## A survey of films with (110) faces: computed electron affinity, band gap and ionisation energy

Gathered in the table are 6 films with (110) faces, together with their electron affinity, band gap and ionisation energy as calculated with GPAW using PBEsol+D3. Before these calculations, all structures were relaxed using r2SCAN.

```
crystal	crystal structure	film	electron affinity (eV)	band gap (eV)	ionisation energy (eV)
GaAgSe2(110)	I-42d	8.4 Å	4.31	1.40	5.71
Li2SiO3(110)	Cmc2_1	14.0 Å	1.33	4.36	5.70
AlP(110)	zinc blende	13.5 Å	4.57	1.01	5.58
CaC2(110)	I4/mmm	8.1 Å	3.46	1.47	4.93
AlSb(110)	zinc blende	13.2 Å	4.18	0.70	4.88
TlBi(110)	zinc blende	4.8 Å	3.67	0.46	4.13
```

Taken together, the entries show the band gap growing with the ionisation energy in most cases, so that a higher ionisation energy mostly goes with a larger band gap. One departure from the trend concerns GaAgSe2(110) and Li2SiO3(110). Although the ionisation energy of GaAgSe2(110) is higher, at 5.71 eV compared with 5.70 eV, its band gap is smaller, 1.40 eV against 4.36 eV. The largest band gap in the set belongs to Li2SiO3(110) (4.36 eV), and the smallest to TlBi(110) (0.46 eV).